The change in volume per atom and distance to the site's neighbours of point defects in crystals that contain oxygen

The table covers 8 point defects in crystals that contain oxygen. For each one it lists the change in volume per atom and distance to the site's neighbours, as calculated in UPET 0.3.1 with PET-OMat-S.

```
crystal     crystal structure                                            defect  change in volume (%)  mean distance to neighbours (Å)
Na3ClO                  Pm-3m                        Se-doped, cell of 40 atoms                  0.28                            3.111
SnO2                   rutile                                           12.5% F                  5.65                            2.293
Ag2O3                    Fdd2                                          8.33% In                  0.40                            2.180
HfO2                 P4_2/nmc                                           12.5% W                 −0.97                            2.107
Mg2Al3GaO8               R-3m                        Ge-doped, cell of 28 atoms                  2.85                            2.069
AlInO3                    R-3                         N-doped, cell of 40 atoms                  0.70                            1.999
Si3SnO8                  Immm                        Ga-doped, cell of 48 atoms                  2.38                            1.978
PbTiO3                   P4mm  5.56% N, +0.5% biaxial strain in the (001) plane                  1.15                            1.781
```

The largest change in volume per atom in the table belongs to SnO2 with 12.5% F, at 5.65 %, and the smallest to HfO2 with 12.5% W, at −0.97 %. For this set of crystals, change in volume per atom and distance to the site's neighbours appear to be unrelated.